Table of outward shift of the neighbours, maximum shift of a host atom and defect formation energy for cadmium vacancies

I ran MACE-MPA-0 calculations in MACE for 17 cadmium vacancies, and the table collects their outward shift of the neighbours, maximum shift of a host atom and defect formation energy.

| crystal | crystal structure | defect | mean outward shift of neighbours (Å) | max. shift of a host atom (Å) | defect formation energy (eV) |
|---|---|---|---|---|---|
| Cd4HgTe4Se | Imm2 | Cd vacancy (next to 1 Se and 3 Te), cell of 29 atoms | -0.18 | 0.51 | 1.5 |
| Ta2Cd2O7 | Fd-3m | Cd vacancy, cell of 43 atoms | 0.50 | 0.50 | 3.8 |
| NaCdP | P6_3mc | Cd vacancy, cell of 23 atoms | -0.06 | 0.44 | 1.8 |
| CdSiN2 | R3m | Cd vacancy, cell of 27 atoms | -0.25 | 0.44 | 1.2 |
| Cd2HgCl6 | – | Cd vacancy, sheet, cell of 26 atoms | 0.29 | 0.40 | 3.4 |
| ZnCd4Te3S2 | R3m | Cd vacancy (next to 1 S and 3 Te), cell of 29 atoms | -0.27 | 0.35 | 1.8 |
| Cd3SeS2 | Imm2 | Cd vacancy (next to 2 S and 2 Se), cell of 29 atoms | -0.20 | 0.30 | 2.4 |
| MgZnCdTe3 | P3m1 | Cd vacancy, cell of 23 atoms | -0.23 | 0.27 | 1.7 |
| ZnCd5Se5S | P3m1 | Cd vacancy (site 3 of 5), cell of 35 atoms | -0.22 | 0.24 | 2.4 |
| Zn3Cd3SeS5 | P3m1 | Cd vacancy (site 1 of 3), cell of 35 atoms | -0.17 | 0.20 | 3.0 |
| CsCdCl3 | cubic perovskite | Cd vacancy, cell of 39 atoms | 0.20 | 0.20 | 4.1 |
| CdTe | zinc blende | Cd vacancy, cell of 31 atoms | -0.18 | 0.18 | 0.3 |
| Cd | hcp | Cd vacancy, cell of 35 atoms | -0.10 | 0.18 | 0.3 |
| MgCdSn2O6 | R3 | Cd vacancy, cell of 39 atoms | 0.06 | 0.15 | 4.3 |
| CdS | I-4m2 | Cd vacancy, +2% biaxial strain in the (001) plane, cell of 31 atoms | -0.14 | 0.15 | 2.6 |
| Cd2SeSO8 | Pm | Cd vacancy (site 2 of 2), cell of 23 atoms | 0.08 | 0.14 | 5.7 |
| Al2CdS4 | spinel | Cd vacancy, cell of 27 atoms | -0.07 | 0.08 | 2.7 |

- On the whole, defect formation energy rises with outward shift of the neighbours in this table, with some exceptions.
- One case against the trend: for the Cd vacancy in Cd the outward shift of the neighbours is -0.10 Å and the defect formation energy is 0.3 eV, for the Cd vacancy in ZnCd5Se5S the outward shift of the neighbours is -0.22 Å and the defect formation energy is 2.4 eV. The larger outward shift of the neighbours here comes with the lower defect formation energy.
- The Cd vacancy in CdTe and the Cd vacancy in ZnCd4Te3S2 likewise do not fit. Of the two, the Cd vacancy in CdTe has the larger outward shift of the neighbours, -0.18 Å as opposed to -0.27 Å, yet I get a defect formation energy of 0.3 eV for the Cd vacancy in CdTe, which is lower than the 1.8 eV of the Cd vacancy in ZnCd4Te3S2.

All defects here are neutral. Their energies refer to exchanging atoms with the pure elements.